This table collects 6 crystals of four elements together with their transverse speed of sound and Poisson's ratio. The values come from calculations with SevenNet-0, run in SevenNet.

| crystal | structure | transverse speed of sound (km/s) | Poisson's ratio |
|---|---|---|---|
| AlGa3In2N6 | P1 | 3.62 | 0.2937 |
| NaFeAsO4 | Pnma | 2.55 | 0.3292 |
| VW2MoC4 | Pmm2 | 3.37 | 0.3353 |
| MgZnSn2As4 | Aem2 | 1.82 | 0.3499 |
| AlCuW2O8 | P2 | 2.45 | 0.3723 |
| SrCaInPd2 | Cc | 1.50 | 0.3770 |

There is a tendency here: a higher transverse speed of sound usually goes along with a lower Poisson's ratio. Here is one case that does not fit: the transverse speed of sound is 3.37 km/s for VW2MoC4 and 2.55 km/s for NaFeAsO4, while the Poisson's ratio is 0.3353 for VW2MoC4 and 0.3292 for NaFeAsO4, so VW2MoC4 has the higher Poisson's ratio of the two. The transverse speed of sound runs from 1.50 km/s for SrCaInPd2 up to 3.62 km/s for AlGa3In2N6. Keep in mind that calculations like these don't tell us whether all of these crystals can actually be made. Some of them exist only on paper.